Below you find the mean nearest-neighbour distance, density and formation energy for 10 crystals of space group Cm. The numbers are calculated values. We used SevenNet-l3i5 in SevenNet.

| crystal | mean nearest-neighbour distance (Å) | density (g/cm³) | formation energy (eV/atom) |
|---|---|---|---|
| TaWMoAs2P | 2.5304 | 10.84 | −0.365 |
| ZrHfN2 | 2.2469 | 10.33 | −1.763 |
| MgHg7O8 | 2.0847 | 9.36 | −0.470 |
| Cr3WMo2N6 | 2.0576 | 9.20 | −0.447 |
| Zn3AlGa2In3O12 | 1.9855 | 5.93 | −1.775 |
| YAlGa4N6 | 1.9560 | 5.31 | −0.786 |
| Al2Ga2GeO8 | 1.8442 | 4.68 | −2.245 |
| Si5Ge2SnC4 | 2.0236 | 4.30 | 0.279 |
| Al5CoCu | 2.5116 | 4.27 | −0.295 |
| Sc2SiSnO7 | 1.8360 | 3.95 | −2.758 |

Compare the mean nearest-neighbour distance with the formation energy. On the whole, a larger mean nearest-neighbour distance comes with a higher formation energy. Take ZrHfN2 and Si5Ge2SnC4. The mean nearest-neighbour distance of ZrHfN2 is larger, 2.2469 Å against 2.0236 Å. But its formation energy is lower, −1.763 eV/atom against 0.279 eV/atom. The largest mean nearest-neighbour distance belongs to TaWMoAs2P (2.5304 Å). The smallest mean nearest-neighbour distance belongs to Sc2SiSnO7 (1.8360 Å).